## Poisson's ratio and longitudinal speed of sound for a set of crystals of space group P2/m

We calculated the Poisson's ratio and longitudinal speed of sound of 19 crystals of space group P2/m. The method was MACE-MPA-0+D3(BJ), and the program was MACE.

```
crystal,Poisson's ratio,longitudinal speed of sound (km/s)
Mg4ZrSnO8,0.2651,7.43
SrCaLi8B4O12,0.3186,6.96
Si3SnO8,0.2405,9.74
Mg4TiSnO8,0.2488,7.92
Sc2AlInN4,0.2497,8.60
TiSi3O8,0.2241,11.09
ZrSi3O8,0.2506,10.26
GaInCu2O4,0.3494,5.61
AlGa3InN5,0.2736,7.25
ScInCu2O4,0.3738,5.73
NaSbTeSe,0.2735,3.43
Mg4GeSnO8,0.2420,7.53
Si3GeO8,0.2206,10.57
TlCu7O4,0.4264,3.53
LiInBi4Sb4Te14,0.2985,2.99
LiCu7O4,0.4608,4.78
HfSi2GeO8,0.2479,8.50
HfGeSn2O8,0.2874,6.67
Y2ScInN4,0.2184,7.32
```

The Poisson's ratio ranges from 0.2184 for Y2ScInN4 to 0.4608 for LiCu7O4. The longitudinal speed of sound and the Poisson's ratio tend to move in opposite ways. A higher longitudinal speed of sound usually comes with a lower Poisson's ratio. Compare ZrSi3O8 and Y2ScInN4: longitudinal speed of sound 10.26 km/s and 7.32 km/s, Poisson's ratio 0.2506 and 0.2184. Here the crystal with the higher longitudinal speed of sound has the higher Poisson's ratio, against the trend. The mean Poisson's ratio is 0.4026 for the 4 crystals that contain copper, and 0.2573 for the rest.